# Crystals that contain barium: mean nearest-neighbour distance and density

The table lists mean nearest-neighbour distance and density for 13 crystals that contain barium, calculated with PET-OMAD-S in UPET 0.3.1. Mean atomic mass is taken from the formula alone.

| crystal | mean nearest-neighbour distance (Å) | density (g/cm³) | mean atomic mass (u) |
|---|---|---|---|
| BaPbTeSe (R3m) | 3.1959 | 6.587 | 137.8 |
| BaPdAs (P-6m2) | 2.8089 | 6.932 | 106.2 |
| BaSrPt2As2 (P-6m2) | 2.7649 | 8.715 | 127.5 |
| Ba2Ag2SeC (P-6m2) | 2.7254 | 6.627 | 96.9 |
| Ba3SrO4 (Pm-3m) | 2.7146 | 5.848 | 70.5 |
| Ba2LaSbS6 (Fm-3m) | 2.7122 | 4.441 | 72.8 |
| BaMg2N2 (P2/m) | 2.1915 | 3.948 | 42.8 |
| Ba2CaHf3O9 (Amm2) | 2.1721 | 7.826 | 66.3 |
| Ba4Ta2O9 (P6_3/m) | 2.1499 | 6.659 | 70.3 |
| Ba2GaSbO6 (P4/mmm) | 2.1402 | 7.039 | 56.2 |
| Ba2LaCu3O7 (Pmmm) | 2.0908 | 6.744 | 55.1 |
| Ba3As2O8 (R-3m) | 1.9336 | 5.600 | 53.1 |
| Ba2CaB2O6 (C2/m) | 1.7181 | 4.808 | 39.3 |

A larger mean nearest-neighbour distance generally goes with a higher mean atomic mass here, though not in every case. One exception: the mean nearest-neighbour distance of BaMg2N2 is larger than that of Ba2GaSbO6, 2.1915 Å against 2.1402 Å, yet its mean atomic mass, 42.8 u, is lower than 56.2 u. Mean nearest-neighbour distance is almost the same for BaSrPt2As2 and Ba2LaSbS6, 2.7649 Å and 2.7122 Å, while mean atomic mass differs clearly: 127.5 u against 72.8 u.